**Comparing point defects in crystals that contain tungsten by substitution energy and distance to the site's neighbours**

Here we collect 9 point defects in crystals that contain tungsten and their substitution energy and distance to the site's neighbours. Every value was calculated with PBE+D3(BJ), using VASP.

```
crystal    crystal structure                                                              defect  substitution energy (eV)  mean distance to neighbours (Å)
W4Se5S3                 P3m1                                           N-doped, cell of 36 atoms                      1.71                             2.02
WMo2SeS5                P3m1                                          Al-doped, cell of 36 atoms                      2.77                             2.40
TaWS4                  P-6m2  Nb-doped, +1% biaxial strain in the (0001) plane, cell of 24 atoms                     -0.01                             2.46
W2Mo2Se7S               P3m1                                           V-doped, cell of 36 atoms                     -0.26                             2.48
Ti2WMoS8                P3m1                                          Cl-doped, cell of 36 atoms                      1.11                             2.50
NbWTe2Se2               P3m1                                          As-doped, cell of 24 atoms                      1.42                             2.55
VWS4                   P-6m2                                          In-doped, cell of 24 atoms                      5.46                             2.55
WMoTeS3                 P3m1                                          Sb-doped, cell of 24 atoms                      0.86                             2.81
NbWTeSe3                P3m1                                          In-doped, cell of 24 atoms                      2.67                             2.91
```

There is no clear pattern linking the distance to the site's neighbours to the substitution energy in this table. Of all crystals in the table, In-doped VWS4 has the highest substitution energy (5.46 eV) and V-doped W2Mo2Se7S the lowest substitution energy (-0.26 eV).

The defect energies refer to neutral defects, with atoms taken from or given to the pure elements.